The table lists the volume per atom and density of 16 crystals that contain tellurium, calculated with PBE in the unnamed code.

<table>
<tr><th>crystal</th><th>structure</th><th>volume per atom (Å³)</th><th>density (g/cm³)</th></tr>
<tr><td>WTe</td><td>CsCl type</td><td>18.6</td><td>13.93</td></tr>
<tr><td>MoTe2</td><td>Fm-3m</td><td>24.6</td><td>7.90</td></tr>
<tr><td>PtTeSe3</td><td>R-3m</td><td>24.7</td><td>7.52</td></tr>
<tr><td>As2Te</td><td>I4_1/amd</td><td>24.6</td><td>6.24</td></tr>
<tr><td>Cd2HgTe3</td><td>I-4m2</td><td>36.5</td><td>6.14</td></tr>
<tr><td>TiMoTe3</td><td>P4/mmm</td><td>28.9</td><td>6.06</td></tr>
<tr><td>PtTeSe3</td><td>P4mm</td><td>32.1</td><td>5.79</td></tr>
<tr><td>GaSb2Te2</td><td>P6/mmm</td><td>33.6</td><td>5.62</td></tr>
<tr><td>Be2TeI</td><td>P-6m2</td><td>20.9</td><td>5.42</td></tr>
<tr><td>TiSiTe3</td><td>P-6m2</td><td>28.9</td><td>5.27</td></tr>
<tr><td>HfMoTe5</td><td>F-43m</td><td>41.9</td><td>5.17</td></tr>
<tr><td>Nb2Te2S</td><td>Cmmm</td><td>30.5</td><td>5.15</td></tr>
<tr><td>CrCuTe3</td><td>P6/mmm</td><td>32.3</td><td>5.12</td></tr>
<tr><td>MgCd2TeSe2</td><td>P-3m1</td><td>30.3</td><td>4.88</td></tr>
<tr><td>Ba4Te3</td><td>Pm-3m</td><td>49.2</td><td>4.50</td></tr>
<tr><td>K3NaTe2</td><td>R-3m</td><td>67.9</td><td>1.61</td></tr>
</table>

Of all entries, WTe reaches the highest density with 13.93 g/cm³, while K3NaTe2 stays at 1.61 g/cm³, the lowest value listed. There is a general tendency for the volume per atom to be smaller in crystals where the density is higher. The tendency does not hold for Cd2HgTe3 and TiSiTe3. With a density of 6.14 g/cm³ against 5.27 g/cm³, Cd2HgTe3 still has a volume per atom of 36.5 Å³, which is larger than the 28.9 Å³ of TiSiTe3. Cd2HgTe3 has the larger volume per atom but still the higher density. The reason is its mean atomic mass of 135 u, against 92 u for TiSiTe3. Density is mass over volume, and here the mass difference dominates.